**The distance to the site's neighbours, substitution energy and change in volume per atom of point defects in crystals that contain selenium, calculated**

For 7 point defects in crystals that contain selenium, the table shows distance to the site's neighbours, substitution energy and change in volume per atom. These are results of PBEsol calculations run in VASP.

```
crystal,crystal structure,defect,mean distance to neighbours (Å),substitution energy (eV),change in volume (%)
CaCu2SnSe4,I-4,"Ni-doped, cell of 32 atoms",2.3422,0.514,-0.28
ZnCd2HgSe3S,Pm,"As-doped, cell of 32 atoms",2.5216,1.558,-0.34
In2TeSe,R-3m,"Cl-doped, cell of 28 atoms",3.0589,-0.179,1.26
CdHgTeSe,R3m,"Br-doped, cell of 28 atoms",3.0250,-0.171,2.30
ZnHgSe2,P3m1,"Bi-doped, cell of 32 atoms",2.7378,1.711,1.04
Sb4Te3Se3,P-1,"I-doped, cell of 30 atoms",3.1699,0.050,2.17
InCuSe2,I-42d,"Rh-doped, cell of 32 atoms",2.4029,1.707,-2.31
```

The change in volume per atom ranges from -2.31 % for Rh-doped InCuSe2 to 2.30 % for Br-doped CdHgTeSe. The change in volume per atom and the distance to the site's neighbours broadly rise together in this table. Ni-doped CaCu2SnSe4 goes against this. Its change in volume per atom is larger than that of As-doped ZnCd2HgSe3S (-0.28 % against -0.34 %), yet its distance to the site's neighbours is smaller (2.3422 Å against 2.5216 Å).

All defects are taken as neutral, with energies referred to the pure elements as the source and sink of atoms.